# Outward shift of the neighbours and density of states near the Fermi level for a set of nitrogen vacancies

The following table summarises the outward shift of the neighbours and density of states near the Fermi level of 14 nitrogen vacancies, each calculated with PBE as implemented in VASP.

| crystal | crystal structure | defect | mean outward shift of neighbours (Å) | DOS within 0.4 eV of the Fermi level (states/eV per atom) |
|---|---|---|---|---|
| MoN | P6_3/mmc | N vacancy, cell of 31 atoms | -0.002 | 0.45 |
| NbN | Amm2 | N vacancy, −0.75% biaxial strain in the (11-20) plane, cell of 31 atoms | 0.010 | 0.25 |
| Nb3Mo5N8 | Pmm2 | N vacancy (site 1 of 4), cell of 31 atoms | 0.012 | 0.37 |
| ZrNbN2 | P-3m1 | N vacancy (next to 6 Zr), cell of 31 atoms | 0.030 | 0.35 |
| Zr2HfN3 | P-3m1 | N vacancy (site 2 of 4), cell of 35 atoms | 0.040 | 0.30 |
| Hf4C3N | R-3m | N vacancy, cell of 31 atoms | 0.042 | 0.18 |
| ZrTiCrN3 | P3m1 | N vacancy (next to 3 Ti and 3 Zr), cell of 23 atoms | 0.052 | 0.41 |
| Sc3TiN4 | Pm-3m | N vacancy (next to 6 Sc), cell of 31 atoms | 0.064 | 0.22 |
| In2PN | R3m | N vacancy, cell of 27 atoms | 0.067 | 0.19 |
| Ti4CN3 | Cmmm | N vacancy (site 1 of 2), cell of 31 atoms | 0.071 | 0.37 |
| ZrTi2N3 | P-3m1 | N vacancy (next to 6 Ti), cell of 23 atoms | 0.074 | 0.44 |
| Hf2CN | P4/mmm | N vacancy, cell of 31 atoms | 0.078 | 0.23 |
| ZrHfCN | P4/mmm | N vacancy, cell of 31 atoms | 0.084 | 0.25 |
| TiN | rock salt | N vacancy, cell of 31 atoms | 0.087 | 0.43 |

- Of all entries, the N vacancy in TiN shows the largest outward shift of the neighbours, at 0.087 Å, while the N vacancy in MoN shows the smallest outward shift of the neighbours, at -0.002 Å.
- The outward shift of the neighbours does not follow the density of states near the Fermi level in any obvious way here.
- For the 3 crystals that contain niobium, the mean outward shift of the neighbours comes to 0.017 Å. The other crystals give a mean of 0.060 Å.